Calculated formation energy, bulk modulus and density of states near the Fermi level of crystals of three elements

Calculations with LDA in SIESTA 5.4.2 gave the formation energy, bulk modulus and density of states near the Fermi level of 13 crystals of three elements, which the table reports.

| crystal | formation energy (eV/atom) | bulk modulus (GPa) | DOS within 0.2 eV of the Fermi level (states/eV per atom) |
|---|---|---|---|
| FeCoTe2 (P-4m2) | 0.075 | 50.8 | 0.827 |
| Tl2BiSb (P4/mmm) | 0.026 | 48.7 | 0.453 |
| ZnGeSe (P3m1) | -0.014 | 69.3 | 0.312 |
| CdAu3Sn (P3m1) | -0.075 | 128.5 | 0.261 |
| Al2GeTe4 (R-3m) | -0.086 | 38.6 | 0.461 |
| ReTeS (P6_3mc) | -0.172 | 70.2 | 0.745 |
| PtTeSe (P3m1) | -0.311 | 79.3 | 0.347 |
| HfTaSi2 (P4/mmm) | -0.352 | 155.9 | 0.531 |
| CuPdO2 (R-3m) | -0.699 | 201.0 | 0.783 |
| ZrSnSe4 (P2/m) | -0.834 | 46.4 | 0.264 |
| HfTiC2 (P4/mmm) | -0.974 | 268.5 | 0.147 |
| ReMoO6 (P4/mmm) | -2.179 | 257.4 | 0.152 |
| HfTi3N4 (Pm-3m) | -2.383 | 305.2 | 0.409 |

Ordering the crystals by formation energy shows that the bulk modulus is generally lower where the formation energy is higher. The tendency does not hold for CdAu3Sn compared with ZrSnSe4. Although the formation energy of CdAu3Sn is higher, at -0.075 eV/atom against -0.834 eV/atom, its bulk modulus of 128.5 GPa is higher than the 46.4 GPa of ZrSnSe4. Averaged over the 3 crystals that contain hafnium, the bulk modulus is 243.2 GPa. For the remaining crystals it is 99.0 GPa.